The table lists maximum atomic spin moments for 7 crystals that contain aluminium, calculated with PBEsol in PySCF. Prior to these runs, each structure was relaxed with PBE. Mean atomic masses come directly from the formulas, not from the calculations.

```
crystal,structure,max. spin moment of an atom (μB),mean atomic mass (u)
CaEuAl8,Cmmm,7.026,41
EuAl9Co2,P6/mmm,7.034,43
Al2CoNi,Heusler,0.632,43
ZnCrAlFe,P4mm,3.133,50
Al2CoPt,Heusler,1.041,77
AlMo4Se8,R3m,0.263,80
AlMo4Se8,F-43m,0.238,80
```

Broadly, a crystal with a larger maximum atomic spin moment has a lower mean atomic mass. An exception: ZnCrAlFe has the larger maximum atomic spin moment (3.133 μB against 0.632 μB for Al2CoNi) but a higher mean atomic mass (50 u against 43 u). Of all entries, EuAl9Co2 has the largest maximum atomic spin moment, at 7.034 μB, and AlMo4Se8 (F-43m) the smallest, at 0.238 μB.